For 8 crystals of space group P4/nmm, lattice thermal conductivity at 300 K, lattice parameter a and density were calculated with PET-OMat-S+D3(BJ) in UPET and are tabulated below. Only the mean atomic mass is not a calculated quantity, as it is set by the formula.

\begin{tabular}{lrrrr}
\hline
crystal & lattice thermal conductivity at 300 K (W/(m K)) & mean atomic mass (u) & a (Å) & density (g/cm³) \\
\hline
LaSF & 5.04 & 63.3 & 4.01 & 5.621 \\
CsCdP & 2.13 & 92.1 & 4.53 & 5.280 \\
LaSCl & 3.26 & 68.8 & 4.27 & 4.943 \\
RbCdP & 2.76 & 76.3 & 4.49 & 4.733 \\
CsMgSb & 2.21 & 93.0 & 4.90 & 4.383 \\
KCdP & 2.67 & 60.8 & 4.43 & 4.051 \\
NaMgSb & 2.63 & 56.4 & 4.57 & 3.571 \\
KLiSe & 4.36 & 41.7 & 4.43 & 2.973 \\
\hline
\end{tabular}

With 5.04 W/(m K), LaSF tops the table in lattice thermal conductivity at 300 K. At the bottom is CsCdP, with 2.13 W/(m K). A higher lattice thermal conductivity at 300 K mostly goes with a smaller lattice parameter a. Compared with KCdP, RbCdP has a higher lattice thermal conductivity at 300 K (2.76 W/(m K), 2.67 W/(m K)) and still a larger lattice parameter a (4.49 Å, 4.43 Å). The lattice thermal conductivity at 300 K is not monotonic down the group (KCdP 2.67 W/(m K), RbCdP 2.76 W/(m K), CsCdP 2.13 W/(m K)).